Below are 7 films that contain magnesium. Their ionisation energy, electron affinity and minimum direct gap were calculated using RPBE as implemented in GPAW. The geometries used here come from an earlier relaxation with PBEsol.

\begin{tabular}{lrrrrr}
\hline
crystal & crystal structure & film & ionisation energy (eV) & electron affinity (eV) & minimum direct gap (eV) \\
\hline
MgTa2O6(001) & P4\_2/mnm & 18.4 Å & 7.27 & 4.50 & 2.80 \\
MgWO4(110) & I4\_1/amd & 9.5 Å & 7.12 & 3.11 & 4.01 \\
MgZnSe2(11-20) & R3m & 6.1 Å & 5.72 & 3.31 & 2.42 \\
Mg2AsCl(11-20) & R3m & 4.4 Å & 5.36 & 3.44 & 2.18 \\
MgCd2O3(11-20) & P3m1 & 5.1 Å & 5.33 & 4.08 & 1.33 \\
MgTe3(100) & P-42\_1m & 3.9 Å & 4.69 & 3.68 & 1.04 \\
Mg2Si(110) & antifluorite & 4.5 Å & 3.68 & 3.07 & 0.60 \\
\hline
\end{tabular}

The ionisation energy generally follows the minimum direct gap: where one is larger, the other is usually higher. The tendency does not hold for MgWO4(110) against MgTa2O6(001): the minimum direct gap is larger for MgWO4(110) (4.01 eV against 2.80 eV), whereas its ionisation energy is lower (7.12 eV against 7.27 eV).